# Computed density and volume per atom for crystals of three elements

Calculations with PET-MAD-S 1.6+D3(BJ), carried out in UPET 0.3.1, provided the density and volume per atom of the 13 crystals of three elements given in the table. Unlike the other columns, the mean atomic mass is not obtained from the calculations but from the formula of each crystal.

```
crystal,structure,density (g/cm³),volume per atom (Å³),mean atomic mass (u)
TiSiO4,Cmmm,4.3,9.0,23.32
Si2GeO6,C222,2.9,14.4,24.98
AlInO3,Cc,4.3,14.8,37.96
Pt3SnS8,P-3m1,6.8,19.7,80.04
Mo2TeS3,Imm2,5.8,19.9,69.28
Ga2AsP,Pmc2_1,4.8,21.2,61.34
Sn4Se3S5,Cm,5.0,24.1,72.67
Cd2SeS,Pmn2_1,5.2,26.6,83.96
BaTiS4,C2/c,3.2,27.3,52.24
In8Se7S,P3m1,5.4,28.9,93.96
KNaSe,P4/nmm,2.6,30.4,47.02
GaInSb2,P1,5.7,31.4,107.02
AlIn4Sb5,R3m,5.5,33.3,109.51
```

The density ranges from 2.6 g/cm³ for KNaSe to 6.8 g/cm³ for Pt3SnS8. In general, a higher mean atomic mass is accompanied by a higher density. An exception to this trend is Cd2SeS: its mean atomic mass is higher than that of Mo2TeS3 (83.96 u vs 69.28 u), yet its density is lower (5.2 g/cm³ vs 5.8 g/cm³). More room is taken up per atom in Cd2SeS than in Mo2TeS3, at 26.6 Å³ and 19.9 Å³ respectively. For this reason Cd2SeS is the less dense of the two, although its atoms are heavier. The 3 crystals that contain oxygen have a mean density of 3.8 g/cm³, whereas the mean for the remaining crystals is 5.0 g/cm³.